**Distance to the site's neighbours, density of states near the Fermi level and change in volume per atom in a set of point defects in crystals that contain germanium**

For 9 point defects in crystals that contain germanium, the table gives the distance to the site's neighbours, density of states near the Fermi level and change in volume per atom. These values come from calculations with PBEsol, carried out in the unnamed code.

| crystal | crystal structure | defect | mean distance to neighbours (Å) | DOS within 0.4 eV of the Fermi level (states/eV per atom) | change in volume (%) |
|---|---|---|---|---|---|
| SiGe6C | P3m1 | Ga-doped, cell of 32 atoms | 2.375 | 0.131 | −0.3 |
| NiGe | Pnma | 6.25% Fe | 2.532 | 0.334 | −0.2 |
| Ge | diamond | Pt-doped, cell of 32 atoms | 2.396 | 0.187 | −0.1 |
| Ac4LiHgGe2 | R-3m | Mg-doped, cell of 32 atoms | 3.388 | 0.835 | 0.0 |
| Ti6Ni16Ge7 | Fm-3m | Mn-doped, cell of 29 atoms | 2.905 | 0.726 | −0.3 |
| WSiGe | Cm | Bi-doped, cell of 36 atoms | 2.794 | 0.224 | 2.7 |
| Ge5Sn3 | Pm | 16.7% Sb | 2.726 | 0.261 | 1.3 |
| NiPt3Si3Ge | Pm | Ga-doped, cell of 32 atoms | 2.630 | 0.264 | 0.3 |
| Ti2SiGe | Pmmm | 12.5% Ga | 2.784 | 0.631 | 0.3 |

The density of states near the Fermi level spans from 0.131 states/eV per atom for Ga-doped SiGe6C up to 0.835 states/eV per atom for Mg-doped Ac4LiHgGe2. There is a tendency here: where the density of states near the Fermi level is higher, the distance to the site's neighbours is mostly larger as well. The tendency does not always hold. For NiGe with 6.25% Fe the density of states near the Fermi level is 0.334 states/eV per atom, for Bi-doped WSiGe it is 0.224 states/eV per atom. The distance to the site's neighbours of NiGe with 6.25% Fe is 2.532 Å, which is smaller than the 2.794 Å of Bi-doped WSiGe.